# Table of minimum direct gap, ionisation energy and surface energy for films with (100) faces

Listed below are 16 films with (100) faces with their minimum direct gap, ionisation energy and surface energy, as calculated with PBEsol in GPAW 26.7.0.

\begin{tabular}{lrrrrr}
\hline
crystal & crystal structure & film & minimum direct gap (eV) & ionisation energy (eV) & surface energy (J/m²) \\
\hline
SiGeO4(100) & C2/m & 13.1 Å & 0.54 & 6.4 & 1.89 \\
Al4N3F3(100) & C2 & 8.1 Å & 1.55 & 4.8 & 1.85 \\
In2O3(100) & Pbcn & 8.0 Å & 1.18 & 5.9 & 1.13 \\
HfGeO4(100) & Cmmm & 13.1 Å & 1.21 & 7.9 & 1.01 \\
TiO2(100) & rutile & 6.9 Å & 2.15 & 7.8 & 0.94 \\
Ca4P2O(100) & I4/mmm & 8.9 Å & 0.87 & 2.9 & 0.87 \\
ZrSe2(100) & Pca2\_1 & 10.0 Å & 0.92 & 4.1 & 0.87 \\
MgCdF4(100) & Cmmm & 13.9 Å & 3.07 & 8.2 & 0.60 \\
LaBiSe2O(100) & P4/nmm & 8.2 Å & 0.74 & 5.0 & 0.54 \\
Pb2TeSe(100) & C2/m & 7.2 Å & 0.28 & 4.2 & 0.44 \\
PbTe(100) & NiAs type & 8.9 Å & 0.95 & 4.5 & 0.31 \\
HgSO4(100) & Pmn2\_1 & 6.6 Å & 2.30 & 7.5 & 0.31 \\
CdHgS2(100) & Pmn2\_1 & 4.2 Å & 1.88 & 5.9 & 0.27 \\
In2Te5(100) & I4/m & 8.0 Å & 1.22 & 5.4 & 0.24 \\
Cu2GeSe2S(100) & Cmc2\_1 & 11.5 Å & 0.47 & 4.8 & 0.23 \\
Mg3H2Cl4(100) & I4/mmm & 7.3 Å & 4.41 & 7.4 & 0.14 \\
\hline
\end{tabular}

The crystals with the larger minimum direct gap generally also had the higher ionisation energy. Compared with SiGeO4(100), Al4N3F3(100) had a larger minimum direct gap, 1.55 eV against 0.54 eV, but a lower ionisation energy, 4.8 eV against 6.4 eV, contrary to the tendency. Of the crystals listed, Mg3H2Cl4(100) had the largest minimum direct gap, 4.41 eV, and Pb2TeSe(100) had the smallest minimum direct gap, 0.28 eV. For HfGeO4(100) the minimum direct gap came to 1.21 eV and for In2Te5(100) to 1.22 eV, almost the same, yet the ionisation energy was 7.9 eV for HfGeO4(100) and 5.4 eV for In2Te5(100).